## Density and mean nearest-neighbour distance of crystals that contain carbon

We ran SCAN in VASP on 11 crystals that contain carbon. What came out is the density and mean nearest-neighbour distance you see in the table. The mean atomic mass is just the formula, worked out. No calculation needed.

```
crystal             mean atomic mass (u)  density (g/cm³)  mean nearest-neighbour distance (Å)
ScHg3C (Pm-3m)                    131.75             10.9                                2.517
NbW2MoC4 (Pmm2)                    75.57             11.8                                2.183
Ge5PbC2 (P3m1)                     74.30              6.9                                2.249
In4CN3 (Pm-3m)                     64.16              8.3                                2.343
ScGa3C (Pm-3m)                     53.23              5.5                                2.340
Nb4CN3 (Pm-3m)                     53.21              8.0                                2.229
Sc3CdC (Pm-3m)                     51.86              4.6                                2.457
Si4Ge2PbC3 (I-4m2)                 50.08              5.3                                2.085
ZrSiC2 (P6_3mc)                    35.83              4.5                                1.971
Ti4MoCN4 (R3m)                     35.55              6.1                                2.110
Ti5C2N3 (R-3m)                     30.54              5.2                                2.126
```

Put the mean atomic mass next to the mean nearest-neighbour distance. Mostly, when one goes up, so does the other. The trend isn't perfect. Compare NbW2MoC4 with Sc3CdC. Mean atomic mass: 75.57 u and 51.86 u. Mean nearest-neighbour distance: 2.183 Å and 2.457 Å. So NbW2MoC4 has the higher mean atomic mass, but its mean nearest-neighbour distance is smaller. Which crystal has the largest mean nearest-neighbour distance? That's ScHg3C, at 2.517 Å. The smallest belongs to ZrSiC2, at 1.971 Å.